### Point defects in crystals that contain cobalt compared by maximum atomic spin moment, change in volume per atom and distance to the site's neighbours

Using PBEsol in the unnamed code, maximum atomic spin moment, change in volume per atom and distance to the site's neighbours were calculated for 10 point defects in crystals that contain cobalt, and the table gives the results.

| crystal | crystal structure | defect | max. spin moment of an atom (μB) | change in volume (%) | mean distance to neighbours (Å) |
|---|---|---|---|---|---|
| CoPdO2 | R-3m | 25% Fe | 3.0 | -0.87 | 1.892 |
| FeCo | CsCl type | Ga-doped, cell of 32 atoms | 2.8 | 0.30 | 2.457 |
| Fe8Co3Ni | Pm-3m | Ge-doped, cell of 24 atoms | 2.7 | 0.25 | 2.367 |
| Fe2Co3Cu3 | P4mm | 8.33% Zn | 2.6 | 0.21 | 2.515 |
| Fe2Co3Ni3 | Fmmm | 16.7% Al | 2.6 | 1.41 | 2.496 |
| Fe2CoNi2 | I4/mmm | Ag-doped, cell of 25 atoms | 2.5 | 2.65 | 2.563 |
| Co6Ru | C2/m | 8.33% Al | 1.5 | 1.71 | 2.527 |
| TaNb3Co8 | R3m | 12.5% Fe | 1.1 | 0.35 | 2.349 |
| Co2AuSn | Pmmm | Ga-doped, +1% biaxial strain in the (100) plane, cell of 32 atoms | 0.8 | 0.95 | 2.747 |
| CoSi | CsCl type | 3.12% In | 0.5 | 2.17 | 2.583 |

A tendency is clear: where the maximum atomic spin moment is larger, the distance to the site's neighbours is mostly smaller. Fe2Co3Cu3 with 8.33% Zn runs against this: its maximum atomic spin moment is larger than that of TaNb3Co8 with 12.5% Fe (2.6 μB against 1.1 μB), yet its distance to the site's neighbours, 2.515 Å, is larger than the 2.349 Å of TaNb3Co8 with 12.5% Fe. The maximum atomic spin moment is largest for CoPdO2 with 25% Fe (3.0 μB) and smallest for CoSi with 3.12% In (0.5 μB).